Below, the density of states near the Fermi level, formation energy and volume per atom of 7 crystals of space group Ama2 are shown. These values were obtained from PBEsol calculations in VASP. The mean atomic mass is not a result of the calculations. It follows from the formula.

```
crystal  DOS within 0.2 eV of the Fermi level (states/eV per atom)  formation energy (eV/atom)  volume per atom (Å³)  mean atomic mass (u)
CoCuAg2                                                      0.733                        0.30                  13.9                  84.6
Cu2AuSn                                                      0.262                       -0.03                  15.7                 110.7
TaW3                                                         0.622                        0.05                  16.3                 183.1
SiC                                                          0.183                        0.71                  11.1                  20.0
Ag2AuSn                                                      0.271                       -0.07                  18.3                 132.9
Ni2AuSn                                                      0.652                       -0.08                  14.5                 108.3
NbW3                                                         0.637                        0.09                  16.3                 161.1
```

Between density of states near the Fermi level and formation energy, no clear connection appears in this table. The density of states near the Fermi level ranges from 0.183 states/eV per atom for SiC to 0.733 states/eV per atom for CoCuAg2.